### Table of change in volume per atom and distance to the site's neighbours for aluminium-doped crystals

Values of change in volume per atom and distance to the site's neighbours for 19 aluminium-doped crystals. They were calculated in GPAW 26.7.0 with PBEsol.

| crystal | crystal structure | defect | change in volume (%) | mean distance to neighbours (Å) |
|---|---|---|---|---|
| Si3Ge4Sn | P3m1 | Al-doped, cell of 32 atoms | -1.319 | 2.4360 |
| Li3Ga2 | R-3m | Al-doped, cell of 35 atoms | 0.479 | 2.8829 |
| C | diamond | Al-doped, cell of 54 atoms | 3.425 | 1.7853 |
| SiPbC2 | P-4m2 | Al-doped, cell of 32 atoms | -2.401 | 2.0415 |
| Mn2SiS4 | Pnma | Al-doped, cell of 28 atoms | -1.956 | 2.4436 |
| Si5Ge3 | P3m1 | Al-doped, cell of 32 atoms | 0.316 | 2.4284 |
| SiGe | Pmma | Al-doped, cell of 32 atoms | 0.769 | 2.4444 |
| Cr2CdS4 | spinel | Al-doped, cell of 28 atoms | -2.262 | 2.3058 |
| SiGe11 | Cm | Al-doped, cell of 24 atoms | 0.363 | 2.4577 |
| SiGe7 | Amm2 | Al-doped, cell of 32 atoms | 0.087 | 2.4716 |
| GeO2 | P4_2/mnm | Al-doped, cell of 24 atoms | -0.225 | 1.9011 |
| SiGe3O8 | C2/m | Al-doped, cell of 36 atoms | -0.171 | 1.8971 |
| Si3Ge5 | R3m | Al-doped, cell of 32 atoms | 0.705 | 2.4433 |
| Hf3Ge2 | P4/mbm | Al-doped, cell of 30 atoms | 0.357 | 2.7821 |
| K2CdSe2O6 | R-3m | Al-doped, cell of 44 atoms | 0.202 | 1.7030 |
| Ga5SbAs4 | R3m | Al-doped, cell of 30 atoms | -0.015 | 2.4794 |
| CoSi2 | fluorite | Al-doped, cell of 24 atoms | 0.986 | 2.3646 |
| K4ZnAs2 | R-3m | Al-doped, cell of 28 atoms | 1.825 | 2.3105 |
| Si2GeSn | P-4m2 | Al-doped, cell of 32 atoms | 0.541 | 2.5451 |

Change in volume per atom says little about distance to the site's neighbours in this set. No clear pattern shows. Change in volume per atom ranges from -2.401 % for Al-doped SiPbC2 to 3.425 % for Al-doped C.